Using the unnamed code, I obtained the volume per atom and density of 17 crystals of three elements at the PBE level. These calculated values are listed in the table. I obtained the mean atomic mass from the chemical formula alone, not from the calculations.

<table>
<tr><th>crystal</th><th>structure</th><th>mean atomic mass (u)</th><th>volume per atom (Å³)</th><th>density (g/cm³)</th></tr>
<tr><td>HgPt3Ru</td><td>Pm-3m</td><td>177</td><td>22.30</td><td>13.2</td></tr>
<tr><td>HfWSi3</td><td>C222</td><td>89</td><td>19.64</td><td>7.6</td></tr>
<tr><td>BaAl2Os</td><td>R-3m</td><td>95</td><td>24.64</td><td>6.4</td></tr>
<tr><td>Sn2As2Te</td><td>P6/mmm</td><td>103</td><td>29.24</td><td>5.8</td></tr>
<tr><td>Zn4HO4</td><td>P2/m</td><td>36</td><td>11.47</td><td>5.3</td></tr>
<tr><td>Ga3InO3</td><td>P3m1</td><td>53</td><td>16.93</td><td>5.2</td></tr>
<tr><td>ZnBrF5</td><td>P4/mmm</td><td>34</td><td>11.67</td><td>4.9</td></tr>
<tr><td>Mn2RuN3</td><td>P-6m2</td><td>42</td><td>14.51</td><td>4.8</td></tr>
<tr><td>Ca3Sn3N2</td><td>P-3m1</td><td>63</td><td>22.59</td><td>4.6</td></tr>
<tr><td>Mg2GeN3</td><td>P-3m1</td><td>27</td><td>10.06</td><td>4.5</td></tr>
<tr><td>Ti3SiC2</td><td>P6_3/mmc</td><td>33</td><td>12.08</td><td>4.5</td></tr>
<tr><td>BiSb3O2</td><td>Fd-3m</td><td>101</td><td>37.78</td><td>4.4</td></tr>
<tr><td>InGe3S2</td><td>I4/mmm</td><td>66</td><td>24.73</td><td>4.4</td></tr>
<tr><td>TiMoSe4</td><td>P6/mmm</td><td>77</td><td>31.47</td><td>4.0</td></tr>
<tr><td>Al5BAs6</td><td>P-4m2</td><td>50</td><td>21.82</td><td>3.8</td></tr>
<tr><td>Li2ZrP2</td><td>I4/mmm</td><td>33</td><td>14.81</td><td>3.7</td></tr>
<tr><td>Al3Pd2Si</td><td>P6/mmm</td><td>54</td><td>28.28</td><td>3.1</td></tr>
</table>

The mean atomic mass and the volume per atom broadly go together in this table. A higher mean atomic mass usually comes with a larger volume per atom. An exception is HgPt3Ru: its mean atomic mass of 177 u is higher than that of TiMoSe4 (77 u), but its volume per atom is smaller, 22.30 Å³ compared with 31.47 Å³. A further exception is found for HfWSi3 and Al3Pd2Si: HfWSi3 has the higher mean atomic mass (89 u against 54 u), yet its volume per atom of 19.64 Å³ is smaller than the 28.28 Å³ of Al3Pd2Si. Although the mean atomic mass is almost equal for Ga3InO3 (53 u) and Al3Pd2Si (54 u), the volume per atom is 16.93 Å³ for the former and 28.28 Å³ for the latter. Volumes calculated with PBE tend to be somewhat larger than measured ones, so the corresponding densities are expected to be slightly low.